This table covers 6 crystals of space group P6_3mc. For each of them it gives the elastic constant C13, elastic constant C44 and Young's modulus. The values come from r2SCAN+D3(BJ) calculations run in GPAW.

| crystal | C13 (GPa) | C44 (GPa) | Young's modulus (GPa) |
|---|---|---|---|
| ZnHgSe2 | 42.0 | 17 | 52.1 |
| ZnHgS2 | 50.8 | 20 | 60.3 |
| Ga2TeSe | 9.1 | 9 | 44.7 |
| NaSnP | 17.7 | 17 | 58.8 |
| NaHgP | 7.2 | 5 | 38.9 |
| Al2TeSe | 8.5 | 8 | 41.7 |

ZnHgS2 has the highest Young's modulus of the table, 60.3 GPa. NaHgP has the lowest, 38.9 GPa. Where the Young's modulus is higher, the elastic constant C44 is mostly higher too.